This table holds the work function, surface energy and density of states near the Fermi level of 13 films that contain molybdenum. All values were computed in GPAW 26.7.0 at the r2SCAN level.

| crystal | crystal structure | film | work function (eV) | surface energy (J/m²) | DOS within 0.2 eV of the Fermi level (states/eV per atom) |
|---|---|---|---|---|---|
| LiMoC2(11-20) | R-3m | 9.2 Å | 4.6 | 0.97 | 0.38 |
| MoSiGe(010) | Fdd2 | 8.8 Å | 4.3 | 1.52 | 0.50 |
| Ti3MoN2(010) | Imm2 | 4.2 Å | 3.3 | 1.93 | 0.89 |
| WMoSi3Ge(010) | Amm2 | 9.1 Å | 4.3 | 2.18 | 0.42 |
| CrMoSi2(001) | P2_1 | 9.4 Å | 4.0 | 2.26 | 0.66 |
| Pt2Mo(001) | Immm | 16.5 Å | 5.5 | 2.44 | 0.78 |
| W2MoSi6(100) | C2/m | 15.6 Å | 4.6 | 2.58 | 0.23 |
| Co2MoB4(001) | Immm | 6.2 Å | 5.1 | 2.61 | 0.58 |
| TiMoC2(10-10) | R-3m | 3.5 Å | 3.8 | 2.78 | 0.56 |
| NiRuMo(001) | C2/m | 12.0 Å | 4.8 | 3.05 | 1.04 |
| MoB(001) | Cmcm | 9.2 Å | 4.3 | 3.59 | 0.62 |
| TaW2Mo2(100) | C2/m | 19.4 Å | 4.3 | 3.64 | 0.56 |
| WMo2C3(010) | Cm | 8.7 Å | 4.4 | 3.66 | 0.39 |

The surface energy is highest for WMo2C3(010) (3.66 J/m²) and lowest for LiMoC2(11-20) (0.97 J/m²). Sorted by work function, the crystals show no clear pattern in their surface energies.